Density and mean nearest-neighbour distance of crystals that contain indium

The table below collects the density and mean nearest-neighbour distance for 8 crystals that contain indium, computed with LDA in GPAW. The mean atomic mass column isn't a calculated result, since it simply follows from the formula.

| crystal | structure | density (g/cm³) | mean nearest-neighbour distance (Å) | mean atomic mass (u) |
|---|---|---|---|---|
| InTe | rock salt | 7.2 | 3.0390 | 121.2 |
| InAg3 | Cu3Au type | 10.7 | 2.8884 | 109.6 |
| InPd6Pb | P4/mmm | 12.8 | 2.7795 | 120.1 |
| InAuSe2 | I4/mcm | 9.2 | 2.7174 | 117.4 |
| AlIn2Sb2As | Imm2 | 5.4 | 2.5845 | 95.8 |
| ScZrInCo2 | Cmmm | 7.8 | 2.5412 | 73.8 |
| InNi3N | Pm-3m | 9.4 | 2.0445 | 61.0 |
| Al2GaInN4 | P-42m | 5.3 | 1.9328 | 36.8 |

Nothing in the table has a mean nearest-neighbour distance above that of InTe, 3.0390 Å, or below that of Al2GaInN4, 1.9328 Å. Broadly, crystals with a higher mean atomic mass also have a larger mean nearest-neighbour distance, though not every pair follows this. Take InPd6Pb and InAg3, though. The mean atomic mass of InPd6Pb is higher, 120.1 u to 109.6 u, but its mean nearest-neighbour distance, at 2.7795 Å, is smaller than the 2.8884 Å of InAg3. Here the method is LDA, which usually gives slightly smaller volumes than measured and therefore slightly high densities.